The following table contains calculated band gap and ionisation energy for 8 films with (11-20) faces. The calculations used r2SCAN+D3(BJ) as implemented in the unnamed plane-wave code. These calculations used structures relaxed in advance with PBE.

| crystal | crystal structure | film | band gap (eV) | ionisation energy (eV) |
|---|---|---|---|---|
| Zn2Cd2Te3Se(11-20) | R3m | 11.1 Å | 1.673 | 5.58 |
| GaInAsN(11-20) | R3m | 3.7 Å | 1.531 | 5.44 |
| Zn3CdO4(11-20) | P3m1 | 6.7 Å | 1.443 | 6.12 |
| ZnHg4S5(11-20) | R3m | 8.3 Å | 1.180 | 5.95 |
| AlGaIn2N4(11-20) | P3m1 | 8.4 Å | 1.097 | 5.50 |
| In4CdAs4S(11-20) | R3m | 6.5 Å | 0.964 | 5.25 |
| Ga4SbAsP2(11-20) | R3m | 10.2 Å | 0.917 | 5.06 |
| GdYSb2(11-20) | R-3m | 4.4 Å | 0.738 | 4.51 |

The table shows a tendency for the band gap to rise with the ionisation energy. Zn3CdO4(11-20) and Zn2Cd2Te3Se(11-20) are one exception. Zn3CdO4(11-20) has the higher ionisation energy of the two, 6.12 eV compared with 5.58 eV, while its band gap, 1.443 eV, is smaller than that of Zn2Cd2Te3Se(11-20), 1.673 eV.

Zn2Cd2Te3Se(11-20) has the largest band gap in the table, 1.673 eV. The smallest value, 0.738 eV, belongs to GdYSb2(11-20). For the 3 crystals that contain zinc, the band gap averages 1.432 eV. The remaining crystals average 1.049 eV. GaInAsN(11-20) and AlGaIn2N4(11-20) have nearly the same ionisation energy (5.44 eV and 5.50 eV) but clearly different values of band gap (1.531 eV and 1.097 eV).